This entry covers 9 crystals of space group R-3m. Their formation energy and volume per atom come from PBEsol calculations run in VASP 6.6.1.

| crystal | formation energy (eV/atom) | volume per atom (Å³) |
|---|---|---|
| Cd6AsP3 | 0.15 | 23.832 |
| NaSn2As2 | -0.25 | 25.463 |
| NbCr4C5 | -0.02 | 8.871 |
| Zn3CdAu4 | -0.11 | 16.321 |
| VMo2B6 | -0.48 | 8.347 |
| NbAlO2 | -1.85 | 10.451 |
| CaPbCl4 | -1.80 | 25.940 |
| Cd4SnTe5 | -0.28 | 27.715 |
| GaIn3H12 | 0.27 | 15.546 |

Knowing the volume per atom of a crystal in this table tells you little about its formation energy. The formation energy ranges from -1.85 eV/atom for NbAlO2 up to 0.27 eV/atom for GaIn3H12. Take NaSn2As2 and CaPbCl4: their volume per atom hardly differs (25.463 Å³ versus 25.940 Å³), yet their formation energy is -0.25 eV/atom and -1.80 eV/atom.